Using PET-MAD-S 1.6+D3(BJ) in UPET 0.3.1, we computed the lattice parameter a and formation energy of 8 crystals of space group P6_3mc that contain sulfur. The table summarizes these results. The mean atomic mass is not a computed result. It follows directly from the chemical formula.

| crystal | a (Å) | formation energy (eV/atom) | mean atomic mass (u) |
|---|---|---|---|
| SnS2 | 3.661 | −0.6028 | 61 |
| In2SeS | 3.938 | −0.7109 | 85 |
| Ga2SeS | 3.662 | −0.7571 | 63 |
| GaInS2 | 3.718 | −0.7675 | 62 |
| Al2SeS | 3.667 | −0.9255 | 41 |
| WSeS | 3.235 | −0.8128 | 98 |
| GaS | 3.575 | −0.8480 | 51 |
| ZnS | 3.790 | −1.0590 | 49 |

In2SeS has the largest lattice parameter a in the table, at 3.938 Å. WSeS has the smallest, at 3.235 Å. In this set, the mean atomic mass does not follow the lattice parameter a in any clear way. Moving one element down its group gives Al2SeS 3.667 Å, Ga2SeS 3.662 Å, In2SeS 3.938 Å. The lattice parameter a is not monotonic along this series.